In this exercise we look at 8 films that contain gallium. For each one, the ionisation energy and band gap were calculated with PBE+D4, using CP2K. Before these calculations, the crystal structures had been relaxed with PBEsol.

| crystal | crystal structure | film | ionisation energy (eV) | band gap (eV) |
|---|---|---|---|---|
| GaIn2As2N(100) | Imm2 | 5.8 Å | 4.86 | 0.67 |
| AlGa4As5(100) | I-4 | 18.0 Å | 4.94 | 0.95 |
| Al3Ga2SbAs4(11-20) | R3m | 8.1 Å | 5.06 | 0.90 |
| GaAs(11-20) | wurtzite | 4.0 Å | 5.32 | 1.78 |
| GaN(10-10) | wurtzite | 8.3 Å | 5.64 | 1.66 |
| AlGaPN(11-20) | P3m1 | 3.5 Å | 5.72 | 2.51 |
| GaAlN2(11-20) | P3m1 | 6.3 Å | 5.85 | 2.30 |
| Ga2O3(100) | C2/m | 6.0 Å | 7.04 | 2.26 |

As a rule, band gap and ionisation energy move together in this table. A larger band gap tends to come with a higher ionisation energy, though not in every case. An exception appears with AlGaPN(11-20) and Ga2O3(100). Although AlGaPN(11-20) has the larger band gap (2.51 eV against 2.26 eV), its ionisation energy of 5.72 eV is lower than the 7.04 eV of Ga2O3(100). Reading down the ionisation energy column, Ga2O3(100) has the highest value at 7.04 eV, and GaIn2As2N(100) has the lowest at 4.86 eV.